We calculate the mean nearest-neighbour distance and density of 11 crystals of four elements with PET-OMat-S, using UPET, and collect the results in the table below.

```json
[
  {"crystal": "CdCuAgI4 (I-4)", "mean nearest-neighbour distance (Å)": 2.70, "density (g/cm³)": 5.0},
  {"crystal": "Al4GaP4N (Imm2)", "mean nearest-neighbour distance (Å)": 2.20, "density (g/cm³)": 2.8},
  {"crystal": "Zr2Hf4AlGa (Pmm2)", "mean nearest-neighbour distance (Å)": 3.03, "density (g/cm³)": 9.8},
  {"crystal": "HfTaAl4Co6 (Pmm2)", "mean nearest-neighbour distance (Å)": 2.54, "density (g/cm³)": 8.8},
  {"crystal": "Cs2LiSbBr6 (Amm2)", "mean nearest-neighbour distance (Å)": 2.86, "density (g/cm³)": 3.7},
  {"crystal": "Ga2InBi2P (I-4m2)", "mean nearest-neighbour distance (Å)": 2.66, "density (g/cm³)": 6.3},
  {"crystal": "Ta2NbSiO8 (P-4m2)", "mean nearest-neighbour distance (Å)": 1.99, "density (g/cm³)": 7.9},
  {"crystal": "BaHfBiSb (R3m)", "mean nearest-neighbour distance (Å)": 3.11, "density (g/cm³)": 8.0},
  {"crystal": "La2Al6AgAu (P4mm)", "mean nearest-neighbour distance (Å)": 2.70, "density (g/cm³)": 5.8},
  {"crystal": "In2Ni6BiSb (Pmm2)", "mean nearest-neighbour distance (Å)": 2.53, "density (g/cm³)": 9.3},
  {"crystal": "NbMoSi2Ge2 (Pm)", "mean nearest-neighbour distance (Å)": 2.58, "density (g/cm³)": 6.8}
]
```

In this table the mean nearest-neighbour distance and the density show no clear relation.